For 7 crystals that contain palladium we calculated the Poisson's ratio and density with vdW-DF-cx, running SIESTA 5.4.2, and the results are summarised below.

```
crystal                Poisson's ratio  density (g/cm³)
LiHfAlPd (F-43m)                 0.259              8.5
ScPdAs (half-Heusler)            0.341              6.6
LiMgPdSn (F-43m)                 0.281              6.2
LiZrAlPd (F-43m)                 0.255              6.0
Li2InPd (F-43m)                  0.347              6.0
ScPdP (half-Heusler)             0.353              5.7
LiTiAlPd (F-43m)                 0.244              5.4
```

LiHfAlPd has the highest density in the table (8.5 g/cm³), and LiTiAlPd the lowest density (5.4 g/cm³). Across these crystals, the Poisson's ratio shows no clear trend with the density. Down the group the density climbs steadily: LiTiAlPd 5.4 g/cm³, LiZrAlPd 6.0 g/cm³, LiHfAlPd 8.5 g/cm³.